Computed densities of states near the Fermi level for crystals that contain oxygen

For 14 crystals that contain oxygen, we calculated the densities of states near the Fermi level. The calculations used WC and were carried out in FLEUR. The crystal structures were relaxed beforehand with PBEsol. The mean atomic mass is not a computed result. It follows directly from each formula.

| crystal | structure | mean atomic mass (u) | DOS within 0.2 eV of the Fermi level (states/eV per atom) |
|---|---|---|---|
| NdMnO3 | cubic perovskite | 49 | 1.608 |
| Ag2PdSnO4 | I-4m2 | 63 | 0.312 |
| Ru2GeO | P-6m2 | 73 | 1.036 |
| NiO | rock salt | 37 | 0.784 |
| SrCaNb2O6 | P4/mmm | 41 | 0.234 |
| BaSrNb2O6 | Fm-3m | 51 | 0.251 |
| SrVO3 | cubic perovskite | 37 | 0.311 |
| BaSrRu2O6 | Amm2 | 52 | 0.623 |
| La3InO | Pm-3m | 110 | 0.620 |
| Sm2CuO4 | I4/mmm | 61 | 1.560 |
| Fe2O3 | R-3c | 32 | 0.763 |
| NbO2 | I4_1/amd | 42 | 0.246 |
| PtIrO4 | Cmmm | 75 | 0.657 |
| BaNb2PbO6 | Fm-3m | 63 | 0.318 |

- The density of states near the Fermi level spans a range from 0.234 states/eV per atom for SrCaNb2O6 to 1.608 states/eV per atom for NdMnO3.
- For this set of crystals, the density of states near the Fermi level does not track the mean atomic mass.
- On average, the density of states near the Fermi level is 0.262 states/eV per atom for the 4 crystals that contain niobium. For the rest, it is 0.827 states/eV per atom.